For 12 films that contain hafnium, the table gives the mean nearest-neighbour distance, density of states near the Fermi level and work function as calculated with PBEsol in the unnamed plane-wave code.

| crystal | crystal structure | film | mean nearest-neighbour distance (Å) | DOS within 0.2 eV of the Fermi level (states/eV per atom) | work function (eV) |
|---|---|---|---|---|---|
| HfRh3(111) | Cu3Au type | 6.7 Å | 2.699 | 1.1 | 4.785 |
| HfB2(11-20) | – | 8 Å, Hf at the surface | 1.996 | 0.4 | 4.317 |
| HfTiSi3Ge(100) | C2 | 6.5 Å | 2.556 | 0.6 | 4.182 |
| HfRe2(10-10) | P6_3/mmc | 13.6 Å | 2.685 | 0.8 | 4.130 |
| Hf2TaSi2(100) | P4/mbm | 13.6 Å | 2.564 | 0.7 | 4.044 |
| Hf2Au(110) | – | 9 Å, Au at the surface | 2.854 | 1.3 | 3.935 |
| ZrHfTi2Si4(100) | – | 10 Å, Hf at the surface | 2.551 | 0.6 | 3.828 |
| Hf3Si2(101) | P4/mbm | 8.0 Å | 2.595 | 0.8 | 3.825 |
| Zr2Hf13Si10(101) | – | 8 Å, Zr at the surface | 2.596 | 0.8 | 3.726 |
| HfTa2Nb2C5(010) | Cm | 6.7 Å | 2.156 | 0.3 | 3.390 |
| ZrHfN(100) | Pmn2_1 | 6.5 Å | 2.120 | 0.9 | 3.211 |
| Zr2Hf2CN3(11-20) | R3m | 8.1 Å | 2.170 | 0.4 | 3.095 |

Crystals with a larger mean nearest-neighbour distance tend to have a higher density of states near the Fermi level as well, though not without exception. The tendency does not hold for HfTiSi3Ge(100) and ZrHfN(100). Although HfTiSi3Ge(100) has a larger mean nearest-neighbour distance (2.556 Å, compared with 2.120 Å), its density of states near the Fermi level is lower: 0.6 states/eV per atom against 0.9 states/eV per atom. Of the crystals in the table, Hf2Au(110) has the highest density of states near the Fermi level, 1.3 states/eV per atom, and HfTa2Nb2C5(010) the lowest density of states near the Fermi level, 0.3 states/eV per atom.